Change in volume per atom and distance to the site's neighbours of point defects in crystals that contain carbon

Below are 18 point defects in crystals that contain carbon. Their change in volume per atom and distance to the site's neighbours were calculated using SevenNet-0 as implemented in SevenNet 0.13.0.

| crystal | crystal structure | defect | change in volume (%) | mean distance to neighbours (Å) |
|---|---|---|---|---|
| Hf4BC3 | Pm-3m | O-doped, cell of 32 atoms | -1.13 | 2.323 |
| Zr3CN2 | P-3m1 | Hf-doped, cell of 24 atoms | -0.41 | 2.311 |
| GeC | zinc blende | N-doped, cell of 32 atoms | -0.32 | 2.019 |
| SiGe4C | P3m1 | Ga-doped, cell of 24 atoms | -0.04 | 2.427 |
| TaSi2C3 | P3m1 | Nb-doped, cell of 48 atoms | 0.07 | 2.091 |
| SiGe2C | R3m | P-doped, cell of 28 atoms | 0.09 | 1.760 |
| Si14GeC | P3m1 | Ga-doped, cell of 64 atoms | 0.40 | 2.404 |
| MoSiC2 | P3m1 | 5.56% Nb | 0.40 | 2.141 |
| Ti2Si3C5 | P3m1 | 16.7% Nb | 0.63 | 2.079 |
| Si7SnC8 | R3m | 4.17% B | 1.04 | 2.028 |
| Na2PdC2 | P-3m1 | B-doped, cell of 30 atoms | 1.10 | 1.392 |
| Zr2CN | P4/mmm | B-doped, cell of 32 atoms | 1.16 | 2.376 |
| TiCrC2 | R-3m | Ta-doped, cell of 28 atoms | 1.48 | 2.159 |
| BaCd2SeC | P3m1 | I-doped, −1% biaxial strain in the (0001) plane, cell of 30 atoms | 1.77 | 3.253 |
| Si5Ge2C3 | C2 | 20% Al | 1.77 | 2.084 |
| VSiC2 | P3m1 | 5.56% P | 3.01 | 2.288 |
| Nb3V2CN4 | Amm2 | 25% B | 3.73 | 2.339 |
| MoSi2C3 | P3m1 | 25% Sb | 19.83 | 2.418 |

The largest distance to the site's neighbours belongs to I-doped BaCd2SeC (3.253 Å), the smallest distance to the site's neighbours to B-doped Na2PdC2 (1.392 Å). Across these crystals, the change in volume per atom shows no clear trend with the distance to the site's neighbours. Ga-doped SiGe4C and MoSi2C3 with 25% Sb are close in distance to the site's neighbours, 2.427 Å against 2.418 Å, but not in change in volume per atom, -0.04 % against 19.83 %.